Calculated values only: ionisation energy and electron affinity of 7 films with (111) faces, obtained with VASP 6.6.1 at the r2SCAN level.

```
crystal       crystal structure                   film  ionisation energy (eV)  electron affinity (eV)
Ba2Si(111)         antifluorite                  9.3 Å                   2.007                     1.6
Si(111)                 diamond       15.7 Å, H-capped                   4.877                     3.8
Cs2PtI6(111)              Fm-3m                 19.5 Å                   5.633                     4.7
Mg2Si(111)         antifluorite                  3.7 Å                   3.655                     2.5
Cs2SnI6(111)              Fm-3m                  6.7 Å                   5.983                     5.0
Ag2O(111)                 Pn-3m                  5.4 Å                   5.400                     4.6
MoO2(111)                     –  8 Å, O at the surface                   5.317                     4.2
```

By electron affinity or by ionisation energy, the sequence of crystals is identical. Of all entries, Cs2SnI6(111) has the largest electron affinity (5.0 eV) and Ba2Si(111) the smallest (1.6 eV). Averaged over the 3 crystals that contain silicon, the electron affinity is 2.6 eV, against 4.6 eV for the rest.